## Calculated maximum atomic spin moment and degree of spin polarisation near the Fermi level of crystals that contain sulfur

We calculated the maximum atomic spin moment and degree of spin polarisation near the Fermi level of 6 crystals that contain sulfur with AM05, using VASP, and collect the results here. Before these calculations, all structures had been relaxed with PBE. The column with the mean atomic mass needs no calculation, since it follows from the formula.

| crystal | structure | mean atomic mass (u) | max. spin moment of an atom (μB) | degree of spin polarisation (%) |
|---|---|---|---|---|
| MnBiSO2 | P4mm | 65.6 | 3.59 | 100.0 |
| CaFeSO | Cmcm | 36.0 | 3.30 | 81.9 |
| NaLiMn2S4 | Pmm2 | 33.5 | 3.80 | 58.8 |
| TiFeS2 | P-3m1 | 42.0 | 2.49 | 56.8 |
| CaCoSO | Cmcm | 36.8 | 2.02 | 37.5 |
| MnCoTe2S2 | Pm | 72.2 | 2.17 | 19.6 |

If you sort the crystals by degree of spin polarisation near the Fermi level, the maximum atomic spin moment mostly increases along with it, though a few crystals break the pattern. Compare MnBiSO2 and NaLiMn2S4. The degree of spin polarisation near the Fermi level is higher for MnBiSO2 (100.0 % against 58.8 %), but the maximum atomic spin moment of MnBiSO2 is smaller (3.59 μB against 3.80 μB), contrary to the trend. The mean degree of spin polarisation near the Fermi level is 73.1 % for the 3 crystals that contain oxygen and 45.1 % for all others.